Calculated maximum zone-centre phonon frequency without LO shift, volume per atom, net spin moment per atom and density of crystals that contain copper

This table gives the maximum zone-centre phonon frequency without LO shift, volume per atom, net spin moment per atom and density of 7 crystals that contain copper. All values were calculated with PBEsol using Quantum ESPRESSO.

<table>
<tr><th>crystal</th><th>structure</th><th>max. phonon at Γ, no LO shift (cm⁻¹)</th><th>volume per atom (Å³)</th><th>net moment per atom (μB)</th><th>density (g/cm³)</th></tr>
<tr><td>CrCuS2</td><td>R3m</td><td>405.91</td><td>15.7</td><td>0.750</td><td>4.76</td></tr>
<tr><td>CoCu</td><td>CsCl type</td><td>285.89</td><td>10.8</td><td>0.740</td><td>9.38</td></tr>
<tr><td>Co3Cu</td><td>P4/mmm</td><td>271.98</td><td>10.6</td><td>1.227</td><td>9.38</td></tr>
<tr><td>CoCu3</td><td>Cu3Au type</td><td>269.38</td><td>11.1</td><td>0.312</td><td>9.35</td></tr>
<tr><td>CoCu2</td><td>fluorite</td><td>259.73</td><td>13.2</td><td>0.560</td><td>7.78</td></tr>
<tr><td>CoCu2</td><td>I4/mmm</td><td>257.81</td><td>11.0</td><td>0.545</td><td>9.36</td></tr>
<tr><td>TiCu</td><td>CsCl type</td><td>205.12</td><td>14.0</td><td>0.422</td><td>6.61</td></tr>
</table>

I obtain the highest maximum zone-centre phonon frequency without LO shift for CrCuS2, with 405.91 cm⁻¹, and the lowest for TiCu, with 205.12 cm⁻¹. As a rule, though with some exceptions, I find a higher maximum zone-centre phonon frequency without LO shift for crystals whose net spin moment per atom is larger. This does not hold for CoCu2 (I4/mmm) and CoCu3. Although the net spin moment per atom of CoCu2 (I4/mmm) is larger (0.545 μB compared with 0.312 μB), its maximum zone-centre phonon frequency without LO shift of 257.81 cm⁻¹ is lower than the 269.38 cm⁻¹ of CoCu3. For CrCuS2 and CoCu I obtain nearly equal net spin moments per atom (0.750 μB and 0.740 μB) but distinctly different maximum zone-centre phonon frequencies without LO shift, namely 405.91 cm⁻¹ and 285.89 cm⁻¹.